For this table we took 12 sheets that contain sulfur and ran PBE+D3(BJ) calculations in GPAW 26.7.0 to get their mean nearest-neighbour distance and minimum direct gap.

```
crystal                              form  mean nearest-neighbour distance (Å)  minimum direct gap (eV)
SnS2                turned 180°, S over S                                2.579                    1.733
ZrS2          parallel, S over a deeper S                                2.557                    1.638
Pt2SnSe5S                    single layer                                2.501                    1.278
Pt2TeSeS2                    single layer                                2.494                    0.878
GaSBr                            2 layers                                2.467                    1.487
MoSeS          parallel, Se over a hollow                                2.446                    1.107
PtSeS              turned 180°, Se over S                                2.444                    1.007
W4Se3S5                      single layer                                2.440                    1.807
Ga2SeS               parallel, Se over Ga                                2.419                    1.720
PtS2       turned 180°, S over a deeper S                                2.392                    1.375
Ga3SeS2                      single layer                                2.382                    2.327
SiSeS                parallel, Se over Se                                2.375                    1.203
```

For mean nearest-neighbour distance, the range ran from 2.375 Å for SiSeS up to 2.579 Å for SnS2. The minimum direct gaps and mean nearest-neighbour distances in the table did not line up in any clear way.